# Density and effective electron mass across crystals of space group P4/mmm that contain fluorine

Here are density and effective electron mass for 14 crystals of space group P4/mmm that contain fluorine. All values come from PBEsol calculations run in Quantum ESPRESSO.

```
crystal    density (g/cm³)  electron mass (mₑ)
K2ClF                2.150                0.50
YHF2                 2.683                1.81
ScAl2F9              2.805                1.26
RbLiMgF4             3.068                0.57
RbKF2                3.306                0.50
CsRbClF              3.414                0.46
InHF2                3.905                0.27
Rb2MgZnF6            4.572                0.52
BaSrF4               4.709                0.54
MgCdF4               5.066                0.44
BaYSe2F              5.073                0.30
SrCdF4               5.288                0.49
BaCdF4               5.600                0.49
YBi2O4F              8.030                0.25
```

The density of YBi2O4F is highest in the table at 8.030 g/cm³, while that of K2ClF is lowest at 2.150 g/cm³. Roughly speaking, density runs against effective electron mass: a larger effective electron mass mostly goes with a lower density. SrCdF4 and InHF2 don't fit this. The effective electron mass of SrCdF4 is larger (0.49 mₑ vs. 0.27 mₑ), but its density of 5.288 g/cm³ is higher than the 3.905 g/cm³ of InHF2. The 3 crystals that contain cadmium have a mean density of 5.318 g/cm³. For the others the mean is 3.974 g/cm³.